Calculated band gaps of crystals of space group Pnnm

7 crystals of space group Pnnm listed. Their band gaps were calculated with rSCAN, run in VASP. Before these runs, all structures were relaxed with r2SCAN. Mean atomic mass here is a formula value, not an output of the runs.

```
crystal  band gap (eV)  mean atomic mass (u)
CdCl2             3.28                  61.1
FeS2              1.27                  40.0
FeSe2             0.73                  71.3
PtGe2             0.00                 113.4
CaCl2             6.02                  37.0
Pd2B              0.00                  74.5
FeTe2             0.37                 103.7
```

Group trend for band gap: FeS2 1.27 eV, FeSe2 0.73 eV, FeTe2 0.37 eV. It falls at every step. Most crystals here follow one pattern. The larger the band gap, the lower the mean atomic mass. A few break it. CdCl2 is an exception with respect to FeS2. Its band gap is larger (3.28 eV against 1.27 eV), but its mean atomic mass is higher (61.1 u against 40.0 u).